Data for crystals of space group Amm2 that contain phosphorus: calculated mean nearest-neighbour distance and band gap

Listed here are 19 crystals of space group Amm2 that contain phosphorus with their mean nearest-neighbour distance and band gap. These are calculated values, obtained with r2SCAN in GPAW 26.7.0, not measurements.

| crystal | mean nearest-neighbour distance (Å) | band gap (eV) |
|---|---|---|
| SrCa3Zn2P4 | 2.478 | 0.71 |
| Rb6SbPTe8 | 2.969 | 0.68 |
| TaNb2WP4 | 2.498 | 0.00 |
| TaCr2WP4 | 2.377 | 0.00 |
| K4Li2AsP | 2.871 | 1.26 |
| TaNbMo2P4 | 2.478 | 0.00 |
| AlIn3SbAs2P | 2.535 | 0.41 |
| Y3Sc3FeP2 | 2.764 | 0.00 |
| TaNbMoP3 | 2.494 | 0.00 |
| K6SbPTe8 | 2.926 | 0.58 |
| TaNbWP3 | 2.492 | 0.00 |
| TaWMo2P4 | 2.462 | 0.00 |
| VIn2PO8 | 1.702 | 3.55 |
| Al2Ga2SbAs2P | 2.445 | 0.72 |
| Ga4SbAs2P | 2.442 | 0.22 |
| Al4SbAs2P | 2.447 | 1.10 |
| Ta2Nb2WMoP6 | 2.493 | 0.00 |
| Al4SbP3 | 2.411 | 0.74 |
| AlIn3SbP3 | 2.497 | 0.69 |

Averaged over the 3 crystals that contain indium, the band gap is 1.55 eV, compared with 0.38 eV for the rest. Knowing the mean nearest-neighbour distance of a crystal here tells one little about its band gap.